This table covers 6 crystals that contain selenium. The columns give minimum direct gaps, calculated with PBEsol+D3(BJ)+SOC in GPAW. Before these calculations, the structures had been relaxed with PBEsol. The column for mean atomic mass is not a result of the calculations. It is taken from the formula.

\begin{tabular}{lrrr}
\hline
crystal & structure & minimum direct gap (eV) & mean atomic mass (u) \\
\hline
MgZnSeS & R3m & 1.750 & 50 \\
Zn4SeS3 & P3m1 & 1.433 & 55 \\
Mg2Zn2Se3S & P3m1 & 1.658 & 56 \\
Zn2SeS & P3m1 & 1.273 & 60 \\
ZnCdSe2 & P3m1 & 0.511 & 84 \\
ZnIn2Se4 & I-4 & 0.789 & 87 \\
\hline
\end{tabular}

MgZnSeS has the largest minimum direct gap in the table, 1.750 eV. The smallest minimum direct gap belongs to ZnCdSe2, with 0.511 eV. Sorted by minimum direct gap, the crystals show a mostly falling mean atomic mass. A crystal with a larger minimum direct gap usually has a lower mean atomic mass. Compare Mg2Zn2Se3S and Zn4SeS3. For Mg2Zn2Se3S, the minimum direct gap is 1.658 eV, for Zn4SeS3 it is 1.433 eV. So the minimum direct gap of Mg2Zn2Se3S is larger. But the mean atomic mass of Mg2Zn2Se3S, 56 u, is higher than that of Zn4SeS3, 55 u.